Crystals of three elements: Fermi velocity and net spin moment per atom

The table lists the Fermi velocity and net spin moment per atom of 15 crystals of three elements, all calculated with AM05 in SIESTA. Before these calculations, all structures were relaxed with PBEsol.

```
crystal  structure  mean Fermi velocity (×10⁵ m/s)  net moment per atom (μB)
CrAuTe2      P-3m1                           5.304                      0.80
MnCo2Si    Heusler                           4.912                      1.25
MnInNi2    Heusler                           4.584                      1.03
CrCuTe2      P-3m1                           4.386                      0.78
CrAgTe2      P-3m1                           4.362                      0.78
RbMnTe2      I-4m2                           3.892                      1.00
MnFeTe2      P-3m1                           3.364                      1.21
Mn2TeSe      P-6m2                           3.333                      0.00
Al2CoRh     P4/mmm                           3.131                      0.00
FeCo2Ni     I4/mmm                           3.046                      1.57
Co2NiCu     I4/mmm                           2.637                      0.95
ZrMnNi2       Amm2                           2.540                      0.93
Co2NiAg     I4/mmm                           2.521                      0.98
Co2MoSi    Heusler                           1.771                      0.38
CrCo2Si    Heusler                           1.727                      1.00
```

Consider MnFeTe2 and Mn2TeSe: the Fermi velocities are nearly equal, 3.364 ×10⁵ m/s and 3.333 ×10⁵ m/s, but the net spin moments per atom are 1.21 μB and 0.00 μB. Across this set, the net spin moment per atom does not follow the Fermi velocity in any clear way.